Densities of states near the Fermi level for crystals that contain arsenic

I ran PBE calculations in FLEUR for 17 crystals that contain arsenic, and the table gives the resulting densities of states near the Fermi level. These values refer to structures relaxed beforehand with PBEsol. Unlike the other columns, the mean atomic mass is taken from the formula rather than from any calculation.

| crystal | structure | mean atomic mass (u) | DOS within 0.2 eV of the Fermi level (states/eV per atom) |
|---|---|---|---|
| Li4CuAsF3 | P6/mmm | 24.8 | 0.447 |
| Al2GaAsN2 | P3m1 | 37.8 | 0.193 |
| CrNiAs | P-62m | 61.9 | 0.526 |
| SrV2As2 | P-3m1 | 67.9 | 0.496 |
| AlSb2AsP2 | I-4m2 | 67.9 | 0.249 |
| ZnCuAs | half-Heusler | 67.9 | 0.113 |
| Nb2AsC | P6_3/mmc | 68.2 | 0.360 |
| NiAs2 | Pnnm | 69.5 | 0.407 |
| SrFe2As2 | I4/mmm | 69.8 | 0.567 |
| LiAg2As | Heusler | 74.4 | 0.139 |
| Mo2AsP | P-6m2 | 74.4 | 0.425 |
| Fe2AsI | P-6m2 | 78.4 | 0.999 |
| GaSb2As2P | Imm2 | 82.3 | 0.264 |
| Zn2Ni2BiAs | P4mm | 88.7 | 0.438 |
| BaPd2As2 | P4/mmm | 100.0 | 0.406 |
| Lu2AlAs3 | P-6m2 | 100.3 | 0.180 |
| WAs | I4_1md | 129.4 | 0.625 |

Of the crystals listed, Fe2AsI has the highest density of states near the Fermi level, at 0.999 states/eV per atom, while ZnCuAs has the lowest, at 0.113 states/eV per atom. I see no clear relation between the mean atomic mass and the density of states near the Fermi level in this table. For the 3 crystals that contain aluminium, the density of states near the Fermi level averages 0.207 states/eV per atom. The remaining crystals average 0.444 states/eV per atom.